## Crystals that contain nickel: density of states near the Fermi level and maximum atomic spin moment

The table below lists 20 crystals that contain nickel with their density of states near the Fermi level and maximum atomic spin moment. All values were calculated with PBE in FLEUR. We did not relax the structures with the same method. They had already been relaxed with PBEsol.

\begin{tabular}{lrr}
\hline
crystal & DOS within 0.2 eV of the Fermi level (states/eV per atom) & max. spin moment of an atom (μB) \\
\hline
Co3NiSiGe (P3m1) & 0.81 & 0.4 \\
NiCu (P4/mmm) & 0.93 & 0.6 \\
NiAgO2 (P6\_3/mmc) & 0.54 & 0.7 \\
NiRh (R-3m) & 1.71 & 0.7 \\
NiPt (WC type) & 1.69 & 0.8 \\
NiPd (P-3m1) & 1.93 & 0.8 \\
AlCoNiRu (F-43m) & 0.95 & 1.0 \\
AlCo2Ni (Pmmm) & 1.21 & 1.1 \\
CoNiRu2 (P2/m) & 1.22 & 1.2 \\
AlCo2Ni (C2/m) & 1.26 & 1.3 \\
CoNi2Cu2 (I4/mmm) & 1.27 & 1.7 \\
CoNi2Ru (R3m) & 1.30 & 1.7 \\
Mn4FeNiB4 (C2/m) & 0.86 & 1.8 \\
Co4NiPd3 (Amm2) & 1.00 & 1.9 \\
Fe4CoNi (Pm) & 0.91 & 2.5 \\
FeNi (C2/m) & 0.91 & 2.5 \\
Fe2CoNi (Cmcm) & 0.86 & 2.7 \\
MnNi2Pt (R-3m) & 1.41 & 2.8 \\
MnCoNi6 (P4/mmm) & 1.13 & 3.2 \\
MnFeNi5Pt (Pmm2) & 0.76 & 3.3 \\
\hline
\end{tabular}

We do not see any clear link between density of states near the Fermi level and maximum atomic spin moment for these crystals. Among these crystals, NiPd has the highest density of states near the Fermi level (1.93 states/eV per atom) and NiAgO2 the lowest (0.54 states/eV per atom).